**Table of surface energy and mean nearest-neighbour distance for films that contain calcium**

For 12 films that contain calcium, surface energy and mean nearest-neighbour distance as calculated with PBEsol using Quantum ESPRESSO 7.5.

| crystal | crystal structure | film | surface energy (J/m²) | mean nearest-neighbour distance (Å) |
|---|---|---|---|---|
| CaSO4(100) | Cmcm | 10.5 Å | 0.28 | 1.6299 |
| CaCdF4(100) | C2/m | 12.5 Å | 0.40 | 2.3208 |
| KCaCO3F(11-20) | P-6m2 | 12.7 Å | 0.46 | 1.7617 |
| CaLi2(100) | I4/mmm | 9.5 Å | 0.55 | 3.1745 |
| CaTe(110) | rock salt | 4.5 Å | 0.57 | 2.9862 |
| Ca4SbAsO(100) | I4mm | 4.6 Å | 0.73 | 2.5178 |
| Ca3SeS2(11-20) | P-6m2 | 8.0 Å | 0.83 | 2.6997 |
| CaSi(001) | Cmcm | 7.7 Å | 0.95 | 2.7223 |
| CaMnSn(100) | P4/nmm | 11.1 Å | 0.98 | 2.8088 |
| CaAgP(10-10) | P-62m | 18.0 Å | 1.12 | 2.6894 |
| Ca2SnO4(010) | Pbam | 9.7 Å | 1.30 | 2.1246 |
| SrCa3O4(11-20) | R-3m | 6.9 Å | 1.37 | 2.2380 |

Of all entries, SrCa3O4(11-20) has the highest surface energy and CaSO4(100) the lowest surface energy, with 1.37 J/m² and 0.28 J/m². Between mean nearest-neighbour distance and surface energy there is no clear trend in these data.